Calculated density and mean nearest-neighbour distance for crystals of space group P3m1 that contain carbon

Logged here are 17 crystals of space group P3m1 that contain carbon with their density and mean nearest-neighbour distance, computed at the PBEsol level using SIESTA 5.4.2. The mean atomic mass is not a calculated result. It follows directly from the formula.

```
crystal,density (g/cm³),mean nearest-neighbour distance (Å),mean atomic mass (u)
HfSiC2,7.3,1.979,57.65
Si2GeC,3.8,2.044,35.20
SiC5,3.3,1.598,14.69
NbSiC2,4.9,1.971,36.25
VInSnC,6.3,2.148,74.12
TiTa7Al2C6,11.9,2.256,90.03
HfMoCN,11.3,2.203,75.11
VWC,11.8,2.049,82.26
NbW2CN2,13.3,2.175,83.44
Ge5C3,5.5,2.048,49.90
Ge5C,5.3,2.243,62.53
HfSi3C4,5.5,1.929,38.85
Ga2CO,5.5,1.979,41.86
Si4GeC3,3.5,1.956,27.63
NbMo2CN2,8.7,2.173,54.14
WSiC2,8.5,1.930,58.99
ZrSi3C4,3.9,1.933,27.94
```

By and large, the mean nearest-neighbour distance rises with the mean atomic mass. Crystals whose mean atomic mass is higher tend to have a mean nearest-neighbour distance that is larger. It does not hold for WSiC2 against Si2GeC: mean atomic mass 58.99 u against 35.20 u, but mean nearest-neighbour distance 1.930 Å against 2.044 Å, so the mean nearest-neighbour distance of WSiC2 is smaller. The largest mean nearest-neighbour distance in the table belongs to TiTa7Al2C6 (2.256 Å), and the smallest to SiC5 (1.598 Å).